Calculations with PBEsol in SIESTA gave the lattice parameter b and density shown here. The table contains 6 crystals of space group P2/m that contain ruthenium. The mean atomic mass follows directly from the formula of each crystal.

```
crystal    b (Å)  density (g/cm³)  mean atomic mass (u)
RuW3        4.39             17.8                 163.1
TiTa5Ru6    4.33             14.1                 129.9
Zr6HfRuN8   3.22              8.5                  58.7
TiRuW2O8    2.84              8.3                  53.7
Al2RhRu     4.22              8.1                  64.5
Ru3WO8      3.04              8.0                  51.3
```

Among these crystals, the lattice parameter b is largest for RuW3 (4.39 Å). It is smallest for TiRuW2O8 (2.84 Å). As a rule, a larger lattice parameter b comes with a higher mean atomic mass. The trend is clear but not strict. Ru3WO8 and TiRuW2O8 go against this tendency. Ru3WO8 has the larger lattice parameter b of the two (3.04 Å against 2.84 Å). Yet its mean atomic mass is lower (51.3 u against 53.7 u).